The change in volume per atom, distance to the site's neighbours and maximum gap near the Fermi level of germanium-doped crystals

The table covers 17 germanium-doped crystals. For each one it lists the change in volume per atom, distance to the site's neighbours and maximum gap near the Fermi level, as calculated in the unnamed code with r2SCAN+D3(BJ)-ATM.

| crystal | crystal structure | defect | change in volume (%) | mean distance to neighbours (Å) | max. gap near the Fermi level (eV) |
|---|---|---|---|---|---|
| MgB4 | Pnma | Ge-doped, cell of 40 atoms | 4.210 | 2.0522 | 0.291 |
| Ga4AsP3 | Amm2 | Ge-doped, cell of 32 atoms | 0.376 | 2.4081 | 1.329 |
| TiO2 | I4_1/amd | Ge-doped, cell of 54 atoms | −0.390 | 1.8937 | 2.605 |
| Sc4C3 | I-43d | Ge-doped, cell of 28 atoms | 5.280 | 2.4977 | 0.378 |
| AlN | wurtzite | Ge-doped, +2.4% biaxial strain in the (0001) plane, cell of 48 atoms | 1.816 | 2.2778 | 1.960 |
| LaGaO3 | R-3c | Ge-doped, cell of 30 atoms | 1.611 | 1.9974 | 3.237 |
| GaInN2 | Cm | Ge-doped, cell of 36 atoms | 0.550 | 1.9138 | 0.675 |
| ScZnInO4 | R3m | Ge-doped, cell of 28 atoms | −1.444 | 1.9887 | 1.972 |
| CdCN2 | R-3m | Ge-doped, cell of 64 atoms | 1.520 | 1.6711 | 2.042 |
| Ba3SiO5 | I4/mcm | Ge-doped, cell of 72 atoms | 0.480 | 1.7541 | 3.970 |
| ZnSnO3 | R-3 | Ge-doped, cell of 40 atoms | 2.035 | 2.2585 | 1.337 |
| Al4GaInAs2P4 | C2 | Ge-doped, cell of 36 atoms | 0.238 | 2.4722 | 1.382 |
| CdCu2SnSe4 | I-42m | Ge-doped, cell of 32 atoms | −1.519 | 2.4155 | 0.301 |
| Na3InP2O8 | C2/m | Ge-doped, cell of 56 atoms | 1.573 | 1.7437 | 3.426 |
| SrTiO3 | cubic perovskite | Ge-doped, cell of 40 atoms | −0.996 | 1.9073 | 2.328 |
| Sc3InN4 | P4/mmm | Ge-doped, cell of 32 atoms | −1.792 | 2.1410 | 0.765 |
| Ga3AlAs4 | P-4m2 | Ge-doped, +1% biaxial strain in the (001) plane, cell of 32 atoms | 0.353 | 2.5137 | 0.763 |

Compare distance to the site's neighbours and maximum gap near the Fermi level and you find that the larger the distance to the site's neighbours, the smaller the maximum gap near the Fermi level, in most but not all cases. A counterexample is Ge-doped AlN, which has a larger distance to the site's neighbours than Ge-doped GaInN2 (2.2778 Å against 1.9138 Å) and still a maximum gap near the Fermi level that is larger (1.960 eV against 0.675 eV). Another pair that goes against the trend is Ge-doped Al4GaInAs2P4 and Ge-doped MgB4. The distance to the site's neighbours of Ge-doped Al4GaInAs2P4 is larger, 2.4722 Å versus 2.0522 Å, but its maximum gap near the Fermi level of 1.382 eV is larger than the 0.291 eV of Ge-doped MgB4. The largest maximum gap near the Fermi level in the table belongs to Ge-doped Ba3SiO5, at 3.970 eV, and the smallest to Ge-doped MgB4, at 0.291 eV. It helps to group the crystals. Those that contain oxygen, 7 in all, have a mean maximum gap near the Fermi level of 2.696 eV, while the others come to 0.989 eV. With 1.9138 Å and 1.9073 Å, Ge-doped GaInN2 and Ge-doped SrTiO3 are almost equal in distance to the site's neighbours, yet the maximum gap near the Fermi level is 0.675 eV for Ge-doped GaInN2 and 2.328 eV for Ge-doped SrTiO3.